## Computed mean nearest-neighbour distance and minimum optical phonon frequency of crystals of space group Pmm2

This table records the calculated mean nearest-neighbour distance and minimum optical phonon frequency for 13 crystals of space group Pmm2. All calculations were done with PBEsol in VASP.

\begin{tabular}{lrr}
\hline
crystal & mean nearest-neighbour distance (Å) & min. optical phonon at Γ (cm⁻¹) \\
\hline
RbLiTa2O6 & 2.032 & 76.5 \\
Ba2ScNbO6 & 2.146 & -140.8 \\
AlInSbN & 2.184 & 78.7 \\
YSc2InN4 & 2.260 & 103.2 \\
Al5GaP6 & 2.366 & 80.1 \\
ZnBeTeSe & 2.368 & 81.2 \\
AlGaIn2P4 & 2.417 & 64.9 \\
ZnHgTeS & 2.491 & 31.8 \\
AlGaBiP & 2.491 & 52.3 \\
CdHgPBr & 2.532 & 50.3 \\
CaMgAsBr & 2.672 & 62.9 \\
TaNb3Bi2As2 & 2.690 & 45.6 \\
Mg2ScTa & 2.901 & 89.6 \\
\hline
\end{tabular}

In this set, the minimum optical phonon frequency was highest for YSc2InN4, with 103.2 cm⁻¹, and lowest for Ba2ScNbO6, with -140.8 cm⁻¹. The mean nearest-neighbour distance did not follow the minimum optical phonon frequency in any clear way across these crystals. We listed imaginary phonon frequencies as negative numbers in the table. A negative frequency therefore meant that the structure was not stable in this form.